## Point defects in crystals that contain zinc: change in volume per atom and distance to the site's neighbours

Using PET-OMat-S in UPET 0.3.1, we calculated the change in volume per atom and distance to the site's neighbours of 15 point defects in crystals that contain zinc, and the results are listed below.

```
crystal      crystal structure                      defect  change in volume (%)  mean distance to neighbours (Å)
MgZnCd3Te5                 R3m  Cl-doped, cell of 30 atoms                  0.26                           2.9830
Mg5ZnSe6                  Cmmm                    8.33% Br                  1.44                           2.8952
Mg3ZnTe4                 P-43m  Ag-doped, cell of 32 atoms                 -0.15                           2.8074
Cu2ZnSnS4                  I-4  Bi-doped, cell of 32 atoms                  3.84                           2.7127
Zn5HgSe3S3                P3m1  As-doped, cell of 36 atoms                  0.88                           2.5126
Zn2Cd4Se3S3               P3m1  As-doped, cell of 36 atoms                  0.84                           2.5102
Zn2BeS3                   P3m1                    5.56% In                  0.95                           2.4525
Cu2ZnSnSe4                 I-4  Co-doped, cell of 32 atoms                  0.32                           2.4031
Na2HfZnO4                 C2/m                      25% La                  4.24                           2.3677
CdZnS2                     R3m  Cu-doped, cell of 28 atoms                 -0.69                           2.3626
ZnS                zinc blende                     12.5% P                  0.59                           2.3281
ZnCO3                     R-3c  In-doped, cell of 40 atoms                  1.66                           2.1904
MgZn2Cd3O6                P3m1  In-doped, cell of 36 atoms                  1.64                           2.1346
MgZn2CdO4                  R3m  In-doped, cell of 32 atoms                  0.16                           2.1149
Li6ZnO4               P4_2/nmc  Ga-doped, cell of 44 atoms                  0.53                           1.9080
```

For change in volume per atom, the extremes are Na2HfZnO4 with 25% La (4.24 %), with the largest value, and Cu-doped CdZnS2 (-0.69 %), with the smallest value. In this table, distance to the site's neighbours and change in volume per atom show no clear relation to each other. Despite nearly matching distance to the site's neighbours (2.3677 Å for Na2HfZnO4 with 25% La, 2.3626 Å for Cu-doped CdZnS2), the two differ clearly in change in volume per atom, with 4.24 % and -0.69 %.